**Comparison of crystals that contain gallium by mean nearest-neighbour distance and maximum zone-centre phonon frequency without LO shift**

Listed are 12 crystals that contain gallium together with their mean nearest-neighbour distance and maximum zone-centre phonon frequency without LO shift. The numbers come from calculations with PET-MAD-S 1.6, run in UPET.

```
crystal             mean nearest-neighbour distance (Å)  max. phonon at Γ, no LO shift (cm⁻¹)
GaSb (wurtzite)                                    2.66                                   222
AlGa3SbP3 (Pmm2)                                   2.41                                   431
GaAuAsP (Pm)                                       2.38                                   362
Zr3Nb3Ga2 (Pmm2)                                   2.71                                   214
Ga4SbAs2P (P3m1)                                   2.45                                   351
LiGa3 (Cu3Au type)                                 2.85                                   315
GaIn2Sb2As (Cm)                                    2.59                                   237
Ga5Cd (P-6m2)                                      2.93                                   143
Ga2W2BC (Amm2)                                     2.23                                   655
GaInTe2 (I222)                                     2.89                                   209
AlGa4N5 (I-4)                                      1.92                                   709
Al3GaO6 (Cm)                                       1.80                                   814
```

Of all entries, Ga5Cd has the largest mean nearest-neighbour distance (2.93 Å) and Al3GaO6 has the smallest mean nearest-neighbour distance (1.80 Å). Crystals with a higher maximum zone-centre phonon frequency without LO shift tend to have a smaller mean nearest-neighbour distance, though the trend has exceptions. A case that breaks the pattern is LiGa3. Its maximum zone-centre phonon frequency without LO shift of 315 cm⁻¹ is higher than the 222 cm⁻¹ of GaSb, and yet its mean nearest-neighbour distance, at 2.85 Å, is larger than the 2.66 Å of GaSb.